In what follows, 6 antimony-doped crystals that contain phosphorus are compared by their gap between filled and empty levels and change in volume per atom, all calculated with PBE in the unnamed plane-wave code.

| crystal | crystal structure | defect | gap between filled and empty levels (eV) | change in volume (%) |
|---|---|---|---|---|
| GaP | zinc blende | Sb-doped, cell of 54 atoms | 1.332 | 1.4 |
| Ga2In2AsP3 | Cmm2 | Sb-doped, cell of 32 atoms | 0.294 | 1.5 |
| BeCdSn2P4 | I-4 | Sb-doped, cell of 32 atoms | 0.000 | 0.8 |
| SrHgPBr | Pmm2 | Sb-doped, cell of 32 atoms | 0.671 | 1.2 |
| In3AsP2 | P3m1 | Sb-doped, cell of 24 atoms | 0.000 | 3.0 |
| Al3AsP2 | P3m1 | Sb-doped, cell of 24 atoms | 0.941 | 2.2 |

Judging from this table, the gap between filled and empty levels says little about the change in volume per atom.